Results for point defects in crystals that contain aluminium: change in volume per atom and distance to the site's neighbours

This table contains 11 point defects in crystals that contain aluminium together with their change in volume per atom and distance to the site's neighbours. None of the values were taken from elsewhere, since I calculated all of them with PBE in VASP 6.6.1.

| crystal | crystal structure | defect | change in volume (%) | mean distance to neighbours (Å) |
|---|---|---|---|---|
| Al3Ga2InN6 | P3m1 | Sn-doped, cell of 36 atoms | 2.587 | 2.1103 |
| Al2CdTe4 | I-4 | Pb-doped, cell of 35 atoms | 2.551 | 3.0346 |
| YScAl4N6 | Cm | 16.7% C | 2.271 | 2.0015 |
| AlGaInAs3 | P3m1 | Pb-doped, cell of 24 atoms | 2.087 | 2.7608 |
| AlGaAsN | Pmc2_1 | 12.5% O | 0.887 | 2.0915 |
| Al3AsPN | P3m1 | Se-doped, cell of 48 atoms | 0.479 | 2.5254 |
| YSc2AlN4 | C2/m | 25% Zr, +1% biaxial strain in the (100) plane | 0.202 | 2.2745 |
| Al2PN | R3m | Mg-doped, cell of 28 atoms | -0.192 | 2.0190 |
| Al2CoRh | P4/mmm | Mn-doped, cell of 32 atoms | -0.795 | 2.4802 |
| Al2GaIn3Sb3As3 | Cm | 16.7% Ge | -0.970 | 2.6320 |
| GaAlP2 | R3m | Ni-doped, cell of 28 atoms | -1.328 | 2.2640 |

I could not find any clear relation between the change in volume per atom and the distance to the site's neighbours in this table.